This table lists the elastic constants C13 of 13 crystals of space group P3m1. The values were calculated with SevenNet-0+D3(BJ) in SevenNet 0.13.0. The mean atomic mass is not a calculated result. It follows directly from the chemical formula.

```
crystal        C13 (GPa)  mean atomic mass (u)
W4Te3Se5            22.9                126.08
BaInAs              30.5                109.02
CaZnCdTe3           30.4                100.11
YSc3Al4In4N12      107.2                 39.96
Al3Ga5Se6S2          7.2                 60.47
MgHgTe2             31.4                120.02
In4Se3S             16.1                 91.03
GaAlN2             106.4                 31.18
Ga2In2TeSe3         13.4                 91.70
Al4Se3S              3.5                 47.11
Ga8Se7S              7.1                 71.42
Al4TeSe2S           13.8                 53.19
Ga7InS8              8.8                 53.71
```

Knowing the elastic constant C13 of a crystal in this table does not help much to guess its mean atomic mass. Among these crystals, the elastic constant C13 is highest for YSc3Al4In4N12, with 107.2 GPa. It is lowest for Al4Se3S, with 3.5 GPa.